For 6 crystals of the CsCl type, the shear modulus and Poisson's ratio were calculated with rVV10 using the unnamed plane-wave code, and the results are collected in the table below.

| crystal | shear modulus (GPa) | Poisson's ratio |
|---|---|---|
| MgAu | 29 | 0.34 |
| LiAu | 13 | 0.39 |
| ZnAu | 16 | 0.43 |
| YCu | 35 | 0.30 |
| YIn | 22 | 0.33 |
| MnAu | 32 | 0.37 |

- A tendency can be observed for the shear modulus to be lower in crystals whose Poisson's ratio is higher, though not without exceptions.
- MnAu departs from this tendency: its Poisson's ratio is higher than that of YIn (0.37 against 0.33), yet its shear modulus is higher (32 GPa against 22 GPa).
- The highest Poisson's ratio in the table belongs to ZnAu, at 0.43, while the lowest is that of YCu, at 0.30.